Below are 10 crystals that contain magnesium with their density, elastic constant C13 and shear modulus. All values were calculated with SevenNet-l3i5 using SevenNet.

```
crystal,density (g/cm³),C13 (GPa),shear modulus (GPa)
MgZn2CdTe4 (P3m1),5.0,23.98,14.8
Mg3Zn2Se2S3 (R3m),3.3,36.90,18.4
MgCd2Se2S (I-4m2),4.4,40.79,16.6
Mg3GaInO6 (R3m),4.4,84.87,51.1
MgGa6Co6 (P6/mmm),7.6,88.50,52.4
MgZn3SnO6 (R3m),5.3,94.76,42.8
MgCdO2 (P4/nmm),5.9,95.61,56.8
Mg2ZnCdO4 (R3m),5.6,95.73,66.0
Mg4Cd3O7 (R-3m),5.7,97.06,65.0
Mg3Ni8Pd (P-4m2),6.9,109.69,57.9
```

Values of density range from 3.3 g/cm³ for Mg3Zn2Se2S3 to 7.6 g/cm³ for MgGa6Co6. On the whole, the density rises with the elastic constant C13. Mg2ZnCdO4 and MgGa6Co6 run against this: Mg2ZnCdO4 has the higher elastic constant C13 (95.73 GPa against 88.50 GPa), yet its density is lower, 5.6 g/cm³ against 7.6 g/cm³. Some of these crystals exist only on paper, and calculations like these do not show which of them can be made.